Here is what I got for 8 crystals of space group Imm2. The table lists their mean nearest-neighbour distance and band gap, all calculated with PBE in GPAW 26.7.0.

```
crystal,mean nearest-neighbour distance (Å),band gap (eV)
TiSi4C5,1.91,1.27
HfSi4C5,1.92,0.79
ZrSi4C5,1.92,0.75
Al2InSb3,2.71,0.64
GaIn2As3,2.56,0.00
Al3PN2,1.99,0.00
Ta2AsP,2.56,0.00
Ge2C,2.09,0.00
```

I see a tendency for a larger band gap to come with a smaller mean nearest-neighbour distance, with a few entries that don't follow it. It doesn't hold for every pair. For Al2InSb3 I get a band gap of 0.64 eV and a mean nearest-neighbour distance of 2.71 Å, for Al3PN2 a band gap of 0.00 eV and a mean nearest-neighbour distance of 1.99 Å, so Al2InSb3 has the larger band gap but its mean nearest-neighbour distance is larger. Averaged over the 3 crystals that contain silicon, the band gap is 0.94 eV. For the rest it is 0.13 eV. In the series TiSi4C5 1.27 eV, ZrSi4C5 0.75 eV, HfSi4C5 0.79 eV, where only one element changes down a group, the band gap goes up at some steps and down at others.